**Calculated elastic constant C11, maximum zone-centre phonon frequency without LO shift and density for crystals of space group P4/mmm that contain oxygen**

Listed below are 12 crystals of space group P4/mmm that contain oxygen together with their elastic constant C11, maximum zone-centre phonon frequency without LO shift and density, as obtained from calculations with SevenNet-0 in SevenNet.

| crystal | C11 (GPa) | max. phonon at Γ, no LO shift (cm⁻¹) | density (g/cm³) |
|---|---|---|---|
| SrCaTa2O6 | 352 | 657.37 | 7.33 |
| SrZrAl2O6 | 337 | 845.77 | 5.26 |
| K2NbSbO6 | 335 | 759.42 | 4.87 |
| Ca2FeSbO6 | 316 | 748.89 | 4.70 |
| Sr2ScTaO6 | 312 | 771.52 | 6.04 |
| TaNbPb2O6 | 306 | 530.15 | 9.46 |
| Mg2HfTiO6 | 273 | 919.88 | 4.96 |
| Sr2RuSnO6 | 242 | 709.19 | 6.12 |
| CsLaPb2O6 | 189 | 533.73 | 8.04 |
| DyY2ClO4 | 166 | 541.23 | 5.33 |
| LiAgO | 136 | 531.75 | 5.88 |
| Ba2HgPdO4 | 119 | 576.14 | 6.60 |

The data suggest an inverse link between maximum zone-centre phonon frequency without LO shift and density, in the sense that a lower density is mostly found together with a higher maximum zone-centre phonon frequency without LO shift. Against this tendency, SrCaTa2O6 has a higher maximum zone-centre phonon frequency without LO shift than LiAgO (657.37 cm⁻¹ and 531.75 cm⁻¹) but a higher density (7.33 g/cm³ and 5.88 g/cm³).

The comparison between SrZrAl2O6 and Ca2FeSbO6 yields an additional exception, since SrZrAl2O6 combines the higher maximum zone-centre phonon frequency without LO shift (845.77 cm⁻¹ versus 748.89 cm⁻¹) with a density that is higher than that of Ca2FeSbO6 (5.26 g/cm³ versus 4.70 g/cm³). Taken as a group, the 3 crystals that contain tantalum have a mean density of 7.61 g/cm³, against 5.75 g/cm³ for the rest of the table. Not all of these crystals need exist in practice. Calculations of this kind cannot show whether they can be made, and some exist only on paper.